## Crystals of space group Pm: minimum direct gaps

For this exercise I calculated the minimum direct gaps of 13 crystals of space group Pm with r2SCAN+rVV10, running VASP 6.6.1, and collected the results in the table below. I took crystal structures that had already been relaxed with rev-vdW-DF2. The mean atomic mass in the table is not a result of the calculations. It follows from the formula alone.

```
crystal,minimum direct gap (eV),mean atomic mass (u)
AlB5N6,2.98,13.76
WMoO6,2.62,46.97
WMo3O12,2.60,41.48
MgSnO2,1.98,43.75
CdSnO2,1.75,65.78
Ge3SnS4,1.41,58.10
WMoTe3Se,0.96,123.59
AlB5As6,0.90,44.21
HfPtSe3S,0.85,107.09
PtSnSe3S,0.67,97.13
W2Mo2Te5S3,0.36,107.81
Sn2BiSb3Te8,0.30,130.89
GeBiSbTe4,0.30,130.54
```

Crystals with a higher mean atomic mass mostly have a smaller minimum direct gap. There are exceptions, such as CdSnO2 and AlB5As6: CdSnO2 has the higher mean atomic mass (65.78 u against 44.21 u), yet its minimum direct gap is larger (1.75 eV against 0.90 eV).

I split the table into the 4 crystals that contain tellurium and the remaining ones. Their mean minimum direct gaps are 0.48 eV and 1.75 eV. The mean atomic mass of MgSnO2 (43.75 u) is close to that of AlB5As6 (44.21 u). Their minimum direct gaps, 1.98 eV and 0.90 eV, differ clearly.